Band gaps for a set of crystals of three elements

In this exercise we work with 8 crystals of three elements, whose band gaps were computed at the LDA level in FLEUR MaX-R8.1. Structural relaxation was not part of these runs: it had been done before with rVV10. The mean atomic mass is not a calculated result: it follows directly from the formula.

| crystal | mean atomic mass (u) | band gap (eV) |
|---|---|---|
| GePbSe2 (P2_1/m) | 109.4 | 0.29 |
| VCrTe4 (P-3m1) | 102.2 | 0.00 |
| MoTeSe (P-3m1) | 100.8 | 0.42 |
| V2Ge2Te5 (P-3m1) | 98.3 | 0.00 |
| ZnPbS2 (P3m1) | 84.2 | 0.69 |
| PbTiO3 (P4mm) | 60.6 | 1.78 |
| Sb2P2S3 (R-3m) | 57.4 | 0.00 |
| CuSnO2 (P4mm) | 53.6 | 0.00 |

If only the 3 crystals that contain lead are taken, the mean band gap is 0.92 eV. Without them it is 0.08 eV. Comparing band gap with mean atomic mass row by row, no consistent pattern appears.